**Calculated heat capacity at 300 K, elastic constant C11, entropy at 298 K and minimum optical phonon frequency for crystals of two elements**

The table gives calculated heat capacity at 300 K, elastic constant C11, entropy at 298 K and minimum optical phonon frequency for 8 crystals of two elements. The calculations were done in UPET at the PET-OMAD-S level.

```
crystal	structure	isobaric heat capacity at 300 K (J/(K·mol of atoms))	C11 (GPa)	entropy at 298 K (J/(K·mol of atoms))	min. optical phonon at Γ (cm⁻¹)
In2Pt	antifluorite	25	131.5	43.25	135
AlAg	R-3m	24	129.0	34.80	66
CaCu5	P6/mmm	24	144.1	34.27	90
PtS	P4_2/mmc	22	183.2	29.70	106
Li3Sb	Fm-3m	23	43.3	27.56	175
NbAl	I4_1/amd	23	185.6	27.43	144
ZnO	wurtzite	20	196.6	22.93	86
BAs	wurtzite	17	293.5	16.76	116
```

Of all the crystals in the table, BAs has the highest elastic constant C11 (293.5 GPa) and Li3Sb the lowest (43.3 GPa). When we compare the elastic constant C11 with the entropy at 298 K, we see that a higher elastic constant C11 usually comes with a lower entropy at 298 K. One case that goes against this is In2Pt compared with Li3Sb. With an elastic constant C11 of 131.5 GPa against 43.3 GPa, In2Pt has the higher elastic constant C11, but its entropy at 298 K of 43.25 J/(K·mol of atoms) is higher than the 27.56 J/(K·mol of atoms) of Li3Sb.